Maximum atomic spin moment and density of states near the Fermi level: results for crystals that contain titanium

This table holds maximum atomic spin moment and density of states near the Fermi level for 16 crystals that contain titanium. The calculations used r2SCAN as implemented in GPAW. The relaxed structures come from PBE. Calculations like these cannot tell whether each crystal can be made. Some of them exist only on paper.

```
crystal         structure  max. spin moment of an atom (μB)  DOS within 0.2 eV of the Fermi level (states/eV per atom)
TiCrTe2             P-3m1                               3.5                                                       0.80
TiCrS2              P-3m1                               3.3                                                       0.42
TiNbCoRu             P4mm                               1.6                                                       0.50
TiTaCoRu             P4mm                               1.6                                                       0.48
TiCoRuW              P4mm                               1.5                                                       0.57
Sr2TiRuO6            I4/m                               1.5                                                       0.22
TiCo            CsCl type                               1.4                                                       0.59
TiFeP        half-Heusler                               1.4                                                       0.43
TiAg3          Cu3Au type                               1.3                                                       0.95
ScTi2AlO6          P4/mmm                               1.0                                                       0.46
TiCu                 C2/m                               0.6                                                       0.97
Ti3Co3Si2Ge         P-62m                               0.5                                                       0.60
TiW                P4/mmm                               0.5                                                       0.86
TiSi2            fluorite                               0.5                                                       0.70
TiNbO4              I-4m2                               0.5                                                       0.43
TiAl2PbO6           P-3m1                               0.0                                                       0.38
```

The maximum atomic spin moment and the density of states near the Fermi level show no clear relation in this table.